# Crystals that contain oxygen: mean nearest-neighbour distance and density

Using MACE 0.3.16 with MACE-MPA-0, we calculated the mean nearest-neighbour distance and density for 10 crystals that contain oxygen. The table shows what came out. The mean atomic mass in the table is not a result of the calculations. It follows directly from the formula. Not every crystal in this set is necessarily one that can be made. Calculations like these do not settle that question, and some of the entries exist only on paper.

```
crystal               mean nearest-neighbour distance (Å)  density (g/cm³)  mean atomic mass (u)
SiCO4 (R-3m)                                       1.4334             2.13                    17
Na5Li2AgO4 (C2/m)                                  2.1397             2.79                    25
GeSnO4 (Cc)                                        1.8283             3.02                    43
Te3SeO12 (P4/m)                                    1.8877             5.27                    41
Li2NbBiO6 (P4/m)                                   2.1033             5.42                    41
CaZnGe2O6 (P4/mmm)                                 2.0222             5.45                    35
KLi2Ta2Nb2AgO12 (R3)                               1.9974             5.98                    45
ZrHfNb2O8 (P422)                                   2.0283             7.17                    49
Ru2SnPbO6 (P4/mmm)                                 2.1563             8.12                    62
Pb3SeO2 (I4/mmm)                                   2.5419             8.92                   122
```

As a rule of thumb for this table, the mean nearest-neighbour distance is larger in crystals whose density is higher. Not every pair fits. KLi2Ta2Nb2AgO12 has a density of 5.98 g/cm³ and Na5Li2AgO4 one of 2.79 g/cm³, so the density of KLi2Ta2Nb2AgO12 is higher, but the mean nearest-neighbour distance of KLi2Ta2Nb2AgO12 is smaller: 1.9974 Å, compared with 2.1397 Å for Na5Li2AgO4. Of the crystals in the table, Pb3SeO2 has the largest mean nearest-neighbour distance, at 2.5419 Å, and SiCO4 has the smallest mean nearest-neighbour distance, at 1.4334 Å.